## Computed band gap, mean nearest-neighbour distance and formation energy of selected crystals of space group P-42_1m that contain silicon

Listed below are the band gap, mean nearest-neighbour distance and formation energy of 6 crystals of space group P-42_1m that contain silicon. All values were obtained from r2SCAN calculations in VASP 6.6.1.

| crystal | band gap (eV) | mean nearest-neighbour distance (Å) | formation energy (eV/atom) |
|---|---|---|---|
| NaSi5 | 0.0 | 2.42 | 0.16 |
| Na2SrSiS4 | 3.4 | 2.39 | −1.41 |
| SnSiO4 | 2.9 | 1.83 | −2.29 |
| Sr2CdSi2O7 | 4.0 | 1.82 | −2.95 |
| HfSiO4 | 3.7 | 1.83 | −3.24 |
| Sr2MgSi2O7 | 5.2 | 1.81 | −3.29 |

Among the listed crystals, the mean nearest-neighbour distance is largest for NaSi5 (2.42 Å) and smallest for Sr2MgSi2O7 (1.81 Å). For most pairs of crystals in the table, the one with the larger mean nearest-neighbour distance has the smaller band gap. Compared with SnSiO4, Na2SrSiS4 has a larger mean nearest-neighbour distance (2.39 Å against 1.83 Å) and nevertheless a larger band gap (3.4 eV against 2.9 eV).